## Distance to the site's neighbours and change in volume per atom of point defects in crystals that contain arsenic

Calculated values of distance to the site's neighbours and change in volume per atom are given below for 12 point defects in crystals that contain arsenic. All were obtained with PBE using VASP 6.6.1.

```
crystal     crystal structure                                                              defect  mean distance to neighbours (Å)  change in volume (%)
Al4AsP3                   R3m                                           C-doped, cell of 32 atoms                             2.02                −4.065
Ga3In3AsP5                 Cm                                                            16.7% Zn                             2.44                −2.412
AlGaSbAs                 P3m1                                                            11.1% Si                             2.45                −0.437
Nb4AsP3                  Pmm2                                          Si-doped, cell of 32 atoms                             2.59                −0.272
AlAs                 wurtzite                                          Zn-doped, cell of 36 atoms                             2.48                −0.059
LaNiIrAs2              P4/nmm                                          Cu-doped, cell of 30 atoms                             2.54                 0.546
In4As3P                 P-42m  S-doped, +1.6% biaxial strain in the (001) plane, cell of 32 atoms                             2.72                 0.809
Ga4AsP3                    Cm                                                            16.7% Si                             2.41                 1.058
In2AsP                     Cm                                          Sn-doped, cell of 24 atoms                             2.65                 1.109
Nb3AsP2                    C2                                                              25% Si                             2.60                 1.138
AlGa3As3P                Amm2                                                            8.33% Cd                             2.61                 1.193
NbAs                   I4_1md                                                              25% Zr                             2.69                 3.885
```

The distance to the site's neighbours ranges from 2.02 Å for C-doped Al4AsP3 to 2.72 Å for S-doped In4As3P. Crystals with a larger change in volume per atom tend to have a larger distance to the site's neighbours as well. This tendency is not followed by Ga4AsP3 with 16.7% Si and Si-doped Nb4AsP3. Although Ga4AsP3 with 16.7% Si has the larger change in volume per atom (1.058 % against −0.272 %), its distance to the site's neighbours is smaller (2.41 Å against 2.59 Å). The mean distance to the site's neighbours amounts to 2.39 Å among the 4 crystals that contain aluminium and to 2.58 Å among the rest.